This table holds calculated effective hole mass, formation energy and band gap for 7 crystals of three elements. The method is PBEsol, and the program is VASP 6.6.1.

```
crystal,hole mass (mₑ),formation energy (eV/atom),band gap (eV)
SrSnS3 (Pnma),0.813,-1.1624,0.7
Ga5C3N (P6_3mc),0.434,0.2816,0.3
Li4AsCl (R-3m),0.329,-0.9554,0.3
HfSiO4 (I4_1md),1.709,-3.0689,3.3
Sc2Zn3O6 (R3m),1.012,-2.3925,2.0
NbSe2F (P2_12_12_1),0.708,-1.1413,0.5
YInN2 (P2_1/m),0.801,-0.8685,0.7
```

The effective hole mass ranges from 0.329 mₑ for Li4AsCl up to 1.709 mₑ for HfSiO4. Crystals with a larger effective hole mass mostly have a larger band gap too.